The table lists volume per atom, shear modulus and Poisson's ratio for 12 crystals that contain boron. I calculated every value with PET-OMat-S, running UPET 0.3.1.

| crystal | structure | volume per atom (Å³) | shear modulus (GPa) | Poisson's ratio |
|---|---|---|---|---|
| Al2Ga3In4BSb10 | C2 | 31.1 | 24 | 0.270 |
| Ga5BAs6 | P3m1 | 22.1 | 41 | 0.243 |
| GaB3Sb2AsP | Pm | 17.6 | 62 | 0.225 |
| Al2B3As5 | R3m | 17.6 | 57 | 0.241 |
| AlB3As4 | P-43m | 16.4 | 75 | 0.210 |
| AlBAsN | P3m1 | 12.7 | 95 | 0.217 |
| Hf3VB4 | Pm | 12.0 | 159 | 0.184 |
| MnCoB | Pnma | 9.1 | 154 | 0.206 |
| FeNi3B2 | Fmm2 | 8.8 | 97 | 0.325 |
| Al2InB5N8 | I-4m2 | 8.3 | 130 | 0.272 |
| CrMoB8 | C2/m | 8.0 | 229 | 0.155 |
| MnCrB8 | C2/m | 7.3 | 225 | 0.174 |

FeNi3B2 has the highest Poisson's ratio in the table, at 0.325, and CrMoB8 the lowest, at 0.155. Broadly speaking, a crystal with a higher Poisson's ratio has a lower shear modulus, but the pattern is not strict. FeNi3B2 and Al2B3As5 go the other way. The Poisson's ratio is 0.325 for FeNi3B2 and 0.241 for Al2B3As5, so higher for FeNi3B2, but the shear modulus of FeNi3B2 is higher, 97 GPa against 57 GPa. Although Al2Ga3In4BSb10 and Al2InB5N8 are nearly matched in Poisson's ratio (0.270 and 0.272), their shear modulus is quite different, 24 GPa for Al2Ga3In4BSb10 and 130 GPa for Al2InB5N8.